**Crystals that contain lead and their minimum optical phonon frequency and volume per atom**

For each of 8 crystals that contain lead, the minimum optical phonon frequency and volume per atom were calculated using PBE as implemented in GPAW, and the results are collected in the following table.

```
crystal           structure  min. optical phonon at Γ (cm⁻¹)  volume per atom (Å³)
SiGe2PbO8                P2                            119.2                 10.22
Sc3PbB                Pm-3m                            107.1                 20.48
Zn2Pb           cubic Laves                             52.2                 20.90
SiGe2Pb               P-4m2                             51.5                 27.04
BaPbPI                 Pmm2                            -27.0                 48.93
Ge2PbSe3              P-3m1                            -74.3                 24.90
PbZrO3     cubic perovskite                           -126.3                 14.58
TaPb2BiO6             Fm-3m                           -208.4                 15.88
```

The volume per atom and the minimum optical phonon frequency do not appear to be correlated in any obvious way for these crystals. Across the table, the minimum optical phonon frequency is highest for SiGe2PbO8 (119.2 cm⁻¹) and lowest for TaPb2BiO6 (-208.4 cm⁻¹).

The table follows the usual convention of reporting imaginary phonon frequencies as negative values. A structure with such a frequency is not stable in this form.